**Crystals of space group Fm-3m and their calculated band gap, bulk modulus, elastic constant C44 and effective electron mass**

The table below gives the band gap, bulk modulus, elastic constant C44 and effective electron mass of 11 crystals of space group Fm-3m. I calculated all values with PBEsol in VASP.

| crystal | band gap (eV) | bulk modulus (GPa) | C44 (GPa) | electron mass (mₑ) |
|---|---|---|---|---|
| Cs2PtCl6 | 2.0 | 12 | 7.8 | 0.83 |
| Sr2ScNbO6 | 2.7 | 164 | 82.1 | 0.57 |
| Rb2NbSbO6 | 1.9 | 174 | 108.2 | 0.34 |
| MgAg6Cl8 | 1.0 | 47 | 6.0 | 0.28 |
| Sr2TiPbO6 | 1.9 | 153 | 60.2 | 0.38 |
| Sr6TiO8 | 3.3 | 98 | 56.6 | 1.07 |
| Sr2MgSO6 | 2.2 | 151 | 124.7 | 0.42 |
| Ba6GeO8 | 0.9 | 83 | 36.1 | 0.39 |
| K2NaRhF6 | 2.0 | 48 | 16.3 | 1.82 |
| Cs2AgSbCl6 | 1.1 | 31 | 8.8 | 0.35 |
| Cs2AgAsCl6 | 1.0 | 33 | 11.9 | 0.33 |

The table shows a general trend of higher bulk moduli in crystals with higher elastic constants C44. The tendency does not hold for Sr2MgSO6 and Sr2ScNbO6. The elastic constant C44 is 124.7 GPa for Sr2MgSO6 and 82.1 GPa for Sr2ScNbO6, so it is higher for Sr2MgSO6, whereas the bulk modulus of Sr2MgSO6 (151 GPa) is lower than that of Sr2ScNbO6 (164 GPa). Another case I found runs against the trend as well. For Cs2AgSbCl6 the elastic constant C44 is 8.8 GPa and for MgAg6Cl8 it is 6.0 GPa, so Cs2AgSbCl6 has the higher elastic constant C44. Even so, the bulk modulus of Cs2AgSbCl6, 31 GPa, is lower than that of MgAg6Cl8, 47 GPa. Crystals that contain oxygen, of which there are 6, average 78.0 GPa in elastic constant C44, while the others average 10.2 GPa. Measured band gaps are usually larger than those calculated with PBEsol.